Sulfur-doped crystals: substitution energy and maximum atomic spin moment

Each row is one of 7 sulfur-doped crystals. The columns give the substitution energy and maximum atomic spin moment. These are calculated values (PBEsol, VASP 6.6.1).

| crystal | crystal structure | defect | substitution energy (eV) | max. spin moment of an atom (μB) |
|---|---|---|---|---|
| Si3N4 | P6_3/m | S-doped, cell of 42 atoms | 5.63 | 0.037 |
| Si2N2O | Cmc2_1 | S-doped, cell of 30 atoms | 4.88 | 0.236 |
| Cs2BrCl | P4/mmm | S-doped, cell of 32 atoms | 3.42 | 0.478 |
| TiSi5N8 | Pm | S-doped, cell of 28 atoms | 3.29 | 0.531 |
| MnNiP | P-62m | S-doped, cell of 27 atoms | 1.03 | 2.254 |
| Rb2AgMoCl6 | Fm-3m | S-doped, cell of 30 atoms | 1.22 | 2.377 |
| KFeCl4 | P2_1/c | S-doped, cell of 24 atoms | 2.19 | 3.724 |

As a rule, a higher substitution energy comes with a smaller maximum atomic spin moment. There may be exceptions. Compare S-doped KFeCl4 (substitution energy 2.19 eV, maximum atomic spin moment 3.724 μB) with S-doped MnNiP (substitution energy 1.03 eV, maximum atomic spin moment 2.254 μB). S-doped KFeCl4 has the higher substitution energy, yet the larger maximum atomic spin moment.

The substitution energy is highest for S-doped Si3N4 (5.63 eV) and lowest for S-doped MnNiP (1.03 eV). Group the crystals by whether they contain silicon. The 3 that do have a mean substitution energy of 4.60 eV. Those that do not have a mean of 1.96 eV. The defects are neutral. Their energies are for atoms exchanged with the pure elements.